Crystals of three elements: formation energy and volume per atom

Calculated with PET-OMat-S in UPET 0.3.1, the formation energy and volume per atom of 10 crystals of three elements are collected in the table below. Unlike the other columns, the mean atomic mass comes from the formula rather than from the calculations.

| crystal | structure | mean atomic mass (u) | formation energy (eV/atom) | volume per atom (Å³) |
|---|---|---|---|---|
| GeSnPb | Imm2 | 132.85 | 0.1657 | 34.461 |
| Y2Mg3Cd5 | Amm2 | 81.28 | -0.0770 | 24.842 |
| Cu2BrCl | Pmc2_1 | 60.61 | -0.4337 | 21.390 |
| Li2MgIn | Heusler | 38.25 | -0.2431 | 18.850 |
| Cu3AsS4 | Pmn2_1 | 49.23 | -0.2113 | 18.596 |
| NaCu4S3 | P4/mmm | 46.67 | -0.3553 | 16.451 |
| Al6Co2Pt | Immm | 52.76 | -0.4976 | 15.912 |
| AlIn3N4 | P6_3mc | 53.43 | -0.3156 | 14.530 |
| ZrNbC2 | P4/mmm | 52.04 | -0.7281 | 12.162 |
| Al7InN8 | P4/mmm | 25.98 | -0.9856 | 9.138 |

At 34.461 Å³, the volume per atom of GeSnPb is the largest in the set. That of Al7InN8, 9.138 Å³, is the smallest. Crystals with a higher formation energy mostly have a larger volume per atom as well. With a formation energy of -0.2113 eV/atom, Cu3AsS4 exceeds Cu2BrCl (-0.4337 eV/atom) in this respect, yet the volume per atom of Cu3AsS4, 18.596 Å³, is smaller than that of Cu2BrCl, 21.390 Å³.